## Table of carbon-doped crystals with their computed substitution energy and density of states near the Fermi level

The table below lists 8 carbon-doped crystals with their substitution energy and density of states near the Fermi level. All of these values come from PBE calculations run in the unnamed plane-wave code.

```
crystal   crystal structure                     defect  substitution energy (eV)  DOS within 0.4 eV of the Fermi level (states/eV per atom)
Sc3HfN4               Pm-3m  C-doped, cell of 32 atoms                      2.21                                                        0.1
Nb2AsP                 Imm2  C-doped, cell of 36 atoms                      2.16                                                        0.3
FeNiB2               Pmn2_1  C-doped, cell of 32 atoms                      1.96                                                        0.5
Zr4Hf3N7               C2/m  C-doped, cell of 28 atoms                      1.23                                                        0.3
AlWMo2N4                 Cm  C-doped, cell of 24 atoms                      1.15                                                        0.4
CrMo7N8                  Cm  C-doped, cell of 32 atoms                      0.69                                                        0.4
AlW2N              P6_3/mmc  C-doped, cell of 32 atoms                      0.25                                                        0.6
W2MoN3                  R32  C-doped, cell of 24 atoms                     -0.52                                                        0.5
```

As a rough pattern, crystals with a higher substitution energy tend to have a lower density of states near the Fermi level, though not every pair follows it. Not every pair fits. For C-doped FeNiB2 the substitution energy is 1.96 eV and for C-doped AlWMo2N4 it is 1.15 eV, so C-doped FeNiB2 is ahead there. Its density of states near the Fermi level, however, is higher: 0.5 states/eV per atom for C-doped FeNiB2, 0.4 states/eV per atom for C-doped AlWMo2N4.

The density of states near the Fermi level spans from 0.1 states/eV per atom for C-doped Sc3HfN4 up to 0.6 states/eV per atom for C-doped AlW2N. Group the crystals into those that contain tungsten, 3 of them, and the others. The mean density of states near the Fermi level is 0.5 states/eV per atom for the first group and 0.3 states/eV per atom for the second.

The defects are neutral, and their energies are for atoms exchanged with the pure elements.